This entry covers 8 point defects in crystals that contain sulfur. Their gap between filled and empty levels and defect formation energy were calculated with PBEsol, using VASP.

| crystal | crystal structure | defect | gap between filled and empty levels (eV) | defect formation energy (eV) |
|---|---|---|---|---|
| Pb2TeS | R-3m | Li interstitial, cell of 29 atoms | 0.0 | -0.341 |
| Zn6TeSe3S2 | P3m1 | Zn vacancy (site 5 of 6), cell of 35 atoms | 0.0 | 1.550 |
| ZnS | wurtzite | Zn vacancy, cell of 35 atoms | 0.0 | 4.087 |
| LiSbS2 | I4_1/amd | Sb vacancy, cell of 31 atoms | 0.0 | 1.454 |
| PdPt3S4 | Fmmm | Pd-on-Pt antisite (site 2 of 2), cell of 24 atoms | 0.1 | 0.084 |
| Zn3HgS4 | P-4m2 | Hg-on-Zn antisite (site 1 of 2), +1.2% biaxial strain in the (001) plane, cell of 32 atoms | 1.0 | 1.389 |
| MgCdSeS | Pmm2 | Cd vacancy, cell of 31 atoms | 1.3 | 3.692 |
| MgZn4SeS4 | R3m | Se-on-S antisite (site 3 of 4), cell of 30 atoms | 1.6 | 0.295 |

In this set, the gap between filled and empty levels does not follow the defect formation energy in any clear way. The mean gap between filled and empty levels is 1.0 eV for the 3 crystals that contain selenium. It is 0.2 eV for the remaining ones.

All defects here carry no charge. Atoms are exchanged with the pure elements in computing their energies.